The density, formation energy and volume per atom of the 10 crystals of two elements in the following table are calculated values, obtained with PBEsol as implemented in VASP 6.6.1.

\begin{tabular}{lrrr}
\hline
crystal & density (g/cm³) & formation energy (eV/atom) & volume per atom (Å³) \\
\hline
MnAl6 (Cmcm) & 3.4 & -0.18 & 15.021 \\
TiPd (CsCl type) & 8.4 & -0.48 & 15.340 \\
PtIr (CsCl type) & 21.6 & 0.42 & 14.856 \\
BeS3 (P-42\_1m) & 2.3 & -0.14 & 19.353 \\
AlMo3 (Pm-3n) & 8.8 & -0.24 & 14.923 \\
ZrW2 (cubic Laves) & 14.0 & -0.14 & 18.168 \\
Ga4Cl7 (R-3m) & 3.1 & -0.94 & 25.812 \\
Cd3As2 (Pn-3m) & 6.3 & 0.12 & 25.485 \\
TlCl (rock salt) & 6.3 & -0.96 & 31.705 \\
GaRe3 (I4/mmm) & 18.1 & 0.26 & 14.415 \\
\hline
\end{tabular}

In general, a higher density goes along with a smaller volume per atom in this set. TlCl and BeS3 go against this: TlCl has the higher density of the two (6.3 g/cm³ against 2.3 g/cm³), yet its volume per atom is larger (31.705 Å³ against 19.353 Å³). Although TlCl has the larger volume per atom, it is the denser of the two because its atoms are heavier on average, at 119.9 u against 26.3 u for BeS3. Density is the mean atomic mass divided by the volume per atom, so this difference in mass accounts for the result. Another case of this kind is found in ZrW2 and MnAl6. At 14.0 g/cm³, the density of ZrW2 is higher than the 3.4 g/cm³ of MnAl6, but the volume per atom of ZrW2, 18.168 Å³, is larger than the 15.021 Å³ of MnAl6. Density is the mean atomic mass over the volume per atom, so ZrW2 can be denser than MnAl6 while having the larger volume per atom only if its atoms are heavier. They are, averaging 153.0 u against 31.0 u. At one end of the range stands TlCl, whose volume per atom of 31.705 Å³ is the largest in the table, and at the other end GaRe3, with 14.415 Å³.